# Computed Young's modulus and volume per atom of crystals of space group P1

What follows is a table of 16 crystals of space group P1 with their Young's modulus and volume per atom. None of the values is measured. All were calculated at the PET-OMat-S level using UPET.

| crystal | Young's modulus (GPa) | volume per atom (Å³) |
|---|---|---|
| Sc2Al2GaInN6 | 257.0 | 10.5 |
| Al3In2BN6 | 273.8 | 11.1 |
| Zn4SiGe2SnN8 | 226.1 | 12.0 |
| YZn2InSi2N6 | 195.7 | 12.4 |
| Zn5CdW2N8 | 145.6 | 13.1 |
| CrWMo2O12 | 93.0 | 13.7 |
| La2AuPt3Si3Sn | 84.4 | 20.5 |
| La2AuPt3SiSn3 | 56.6 | 22.8 |
| Zn4TeSeS2 | 71.2 | 23.2 |
| Ga4Ag4TeSeS6 | 51.1 | 23.6 |
| Al2Ga2Se3S3 | 51.5 | 24.5 |
| Al4Sb2AsP | 86.1 | 25.9 |
| GaIn5As2P4 | 79.0 | 26.4 |
| AlGaIn2Sb2As2 | 65.2 | 29.8 |
| Zn4Hg5Te6S3 | 44.0 | 30.2 |
| Hg4TeSeS2 | 36.8 | 30.3 |

No crystal in the table exceeds Hg4TeSeS2 in volume per atom, which reaches 30.3 Å³ there, and none falls below Sc2Al2GaInN6, at 10.5 Å³. On the whole, crystals with a higher Young's modulus have a smaller volume per atom, though there are exceptions.

The tendency does not always hold. For Al4Sb2AsP the Young's modulus is 86.1 GPa, for La2AuPt3SiSn3 it is 56.6 GPa. The volume per atom of Al4Sb2AsP is 25.9 Å³, which is larger than the 22.8 Å³ of La2AuPt3SiSn3. Another case runs against the tendency. GaIn5As2P4 has a higher Young's modulus than Ga4Ag4TeSeS6, 79.0 GPa compared with 51.1 GPa, but its volume per atom of 26.4 Å³ is larger than the 23.6 Å³ found for Ga4Ag4TeSeS6. Calculations of this kind do not show whether all of these crystals can be made, and some of them exist only on paper.